Crystals that contain cadmium compared by mean nearest-neighbour distance and elastic constant C33

For 10 crystals that contain cadmium, the following table gives the mean nearest-neighbour distance and elastic constant C33 as calculated with PET-MAD-S 1.6 in UPET. A calculation of this kind cannot tell us whether a crystal can be made, and some of the crystals listed here exist only on paper.

| crystal | structure | mean nearest-neighbour distance (Å) | C33 (GPa) |
|---|---|---|---|
| MgCdPb2O6 | R3 | 2.1321 | 166.88 |
| HfCd2GeO6 | R3 | 1.9902 | 197.13 |
| CdRuP2 | R3m | 2.3065 | 145.66 |
| CdSe | P3_221 | 2.6666 | 82.75 |
| Mg2Cd2HgSe5 | R3m | 2.6161 | 78.06 |
| Cd3Br4F2 | I4/mmm | 2.4223 | 105.17 |
| SrCdSi | P-6m2 | 2.8818 | 55.33 |
| Mg3Zn4CdSe8 | P3m1 | 2.4913 | 98.73 |
| CdAg2SiS4 | I-42m | 2.2959 | 78.61 |
| Zn5Cd2Te7 | R3m | 2.6696 | 86.71 |

Of all the crystals in the table, HfCd2GeO6 has the highest elastic constant C33 at 197.13 GPa, while SrCdSi has the lowest elastic constant C33 at 55.33 GPa. If you sort the crystals by mean nearest-neighbour distance, the elastic constant C33 generally falls as you go, if not at every single step. Not every crystal fits, though. Mg3Zn4CdSe8 has a larger mean nearest-neighbour distance than CdAg2SiS4 (2.4913 Å against 2.2959 Å), yet a higher elastic constant C33 (98.73 GPa against 78.61 GPa). Comparing Zn5Cd2Te7 with Mg2Cd2HgSe5 gives a further exception. Although Zn5Cd2Te7 has the larger mean nearest-neighbour distance of the two (2.6696 Å versus 2.6161 Å), its elastic constant C33 is higher: 86.71 GPa for Zn5Cd2Te7 and 78.06 GPa for Mg2Cd2HgSe5. CdRuP2 and CdAg2SiS4 are almost twins in mean nearest-neighbour distance (2.3065 Å and 2.2959 Å) but not in elastic constant C33, where they reach 145.66 GPa and 78.61 GPa.